## Table of maximum zone-centre phonon frequency without LO shift and minimum optical phonon frequency for crystals that contain tantalum

For 14 crystals that contain tantalum, the maximum zone-centre phonon frequency without LO shift and minimum optical phonon frequency were calculated with SevenNet-0 using SevenNet 0.13.0. The values are given below. No calculation is needed for the mean atomic mass, which is fixed by the formula of each crystal.

| crystal | structure | max. phonon at Γ, no LO shift (cm⁻¹) | mean atomic mass (u) | min. optical phonon at Γ (cm⁻¹) |
|---|---|---|---|---|
| TaW3 | P2/m | 155.9 | 183 | 71.8 |
| TaW6 | C2/m | 157.7 | 183 | 77.5 |
| YTaPt2 | Amm2 | 169.3 | 165 | 56.4 |
| TaCdSe2 | P-6m2 | 257.6 | 113 | 37.0 |
| TaAl12 | Im-3 | 295.6 | 39 | 112.3 |
| TaNbP2 | P-3m1 | 347.0 | 84 | 53.2 |
| TaMoC2 | P4/mmm | 432.1 | 75 | 35.6 |
| HfTaNbN3 | Imm2 | 462.7 | 82 | -118.6 |
| Zr2TaC | P6_3/mmc | 554.5 | 94 | 13.3 |
| Ta8Nb2B5 | C2/m | 558.4 | 112 | 44.5 |
| TaCd2N3 | C2/m | 574.4 | 75 | -72.2 |
| TaNb5C3N3 | Cm | 593.3 | 60 | 28.5 |
| TaInO4 | P-4m2 | 640.2 | 60 | -79.0 |
| Na2TaNbO6 | R-3 | 898.8 | 42 | -122.5 |

Where a crystal has a higher minimum optical phonon frequency than another, its maximum zone-centre phonon frequency without LO shift is in most cases lower. A counterexample is given by TaNb5C3N3 and HfTaNbN3. Although TaNb5C3N3 has the higher minimum optical phonon frequency (28.5 cm⁻¹ against -118.6 cm⁻¹), a higher maximum zone-centre phonon frequency without LO shift is obtained for it (593.3 cm⁻¹ against 462.7 cm⁻¹). Averaged over the 3 crystals that contain nitrogen, the minimum optical phonon frequency comes to -54.1 cm⁻¹, while the other crystals give a mean of 27.3 cm⁻¹.

A negative entry among the phonon frequencies should be read as an imaginary frequency, which means that the structure is unstable in this form. It cannot be concluded from such calculations that every one of these crystals can be synthesised. Some are known only as hypothetical structures.